# Elastic constant C11, transverse speed of sound, band gap and Poisson's ratio for crystals of space group R-3: calculated values

We computed elastic constant C11, transverse speed of sound, band gap and Poisson's ratio with PBE in GPAW for 7 crystals of space group R-3, and the table gives the results.

```
crystal	C11 (GPa)	transverse speed of sound (km/s)	band gap (eV)	Poisson's ratio
ScAlO3	353.1	5.01	4.4	0.289
Sc2AlBiO6	297.9	3.57	2.8	0.284
La2TiPbO6	196.6	2.47	2.2	0.306
Si	176.6	4.98	0.0	0.187
AlInS3	140.8	2.89	1.2	0.322
CdSnS3	109.3	1.54	0.3	0.411
MgTiSe3	96.8	2.41	0.3	0.305
```

At one end of the Poisson's ratio range we find CdSnS3 with 0.411, and at the other end Si with 0.187. The Poisson's ratio and the transverse speed of sound tend to move in opposite directions: where the Poisson's ratio is higher, the transverse speed of sound is mostly lower. The tendency does not hold for AlInS3 and MgTiSe3. The Poisson's ratio is 0.322 for AlInS3 and 0.305 for MgTiSe3, while the transverse speed of sound is 2.89 km/s and 2.41 km/s respectively, so the transverse speed of sound of AlInS3 is higher. With Poisson's ratios of 0.289 and 0.284, ScAlO3 and Sc2AlBiO6 are almost alike in this respect, yet their transverse speeds of sound differ clearly (5.01 km/s and 3.57 km/s).